# Calculated density, mean nearest-neighbour distance and formation energy for crystals that contain hafnium

The table lists density, mean nearest-neighbour distance and formation energy for 8 crystals that contain hafnium, calculated at the PBE level with CP2K 2026.2.

<table>
<tr><th>crystal</th><th>structure</th><th>density (g/cm³)</th><th>mean nearest-neighbour distance (Å)</th><th>formation energy (eV/atom)</th></tr>
<tr><td>HfO2</td><td>Pbca</td><td>10.2</td><td>2.0857</td><td>-3.6151</td></tr>
<tr><td>HfO2</td><td>Pca2_1</td><td>10.5</td><td>2.0534</td><td>-3.5919</td></tr>
<tr><td>Hf2TiO6</td><td>Immm</td><td>9.0</td><td>2.1301</td><td>-3.2565</td></tr>
<tr><td>HfTi2Pb3O9</td><td>Cmmm</td><td>8.8</td><td>2.1177</td><td>-2.3513</td></tr>
<tr><td>Hf3NbC4</td><td>Pm-3m</td><td>11.5</td><td>2.2995</td><td>-0.9645</td></tr>
<tr><td>HfTaSi</td><td>Ima2</td><td>12.4</td><td>2.6620</td><td>-0.6856</td></tr>
<tr><td>HfSnSe4</td><td>I4_1/a</td><td>6.7</td><td>2.6910</td><td>-0.6619</td></tr>
<tr><td>ZrHfCu2</td><td>Pmma</td><td>9.4</td><td>2.6549</td><td>-0.1491</td></tr>
</table>

As a rule, though not strictly, formation energies and mean nearest-neighbour distances rise together in this table. HfO2 (Pca2_1) and HfO2 (Pbca) go against this tendency: HfO2 (Pca2_1) has the higher formation energy (-3.5919 eV/atom against -3.6151 eV/atom), yet its mean nearest-neighbour distance is smaller (2.0534 Å against 2.0857 Å).